The following band gap and effective electron mass values were obtained from VASP 6.6.1 calculations with revTPSS. The set comprised 7 crystals that contain oxygen. The crystal structures had been relaxed with LDA beforehand. The mean atomic mass was not a result of the calculations. It followed from the chemical formula. The results said nothing about whether all of these crystals could be made. Several were purely hypothetical.

\begin{tabular}{lrrrr}
\hline
crystal & structure & band gap (eV) & electron mass (mₑ) & mean atomic mass (u) \\
\hline
BaZr2PbO6 & Pm & 3.4 & 0.681 & 62.3 \\
BaSrZr2O6 & Pmm2 & 3.4 & 0.509 & 50.3 \\
Lu2AlGaO6 & P-6m2 & 2.9 & 0.384 & 54.3 \\
TaSbO5 & Pm & 1.7 & 0.471 & 54.7 \\
ZrTiGe2O6 & I4mm & 1.4 & 0.414 & 38.0 \\
Lu2GaBiO6 & P-6m2 & 1.3 & 0.555 & 72.5 \\
Cr2Ag6BrClO8 & P4mm & 0.8 & 2.033 & 55.3 \\
\hline
\end{tabular}

The effective electron mass ranged from 0.384 mₑ for Lu2AlGaO6 to 2.033 mₑ for Cr2Ag6BrClO8. Crystals with a larger effective electron mass generally had a higher mean atomic mass as well. Cr2Ag6BrClO8 and Lu2GaBiO6 went against this trend. Cr2Ag6BrClO8 had the larger effective electron mass of the two (2.033 mₑ against 0.555 mₑ), yet its mean atomic mass was lower: 55.3 u against 72.5 u.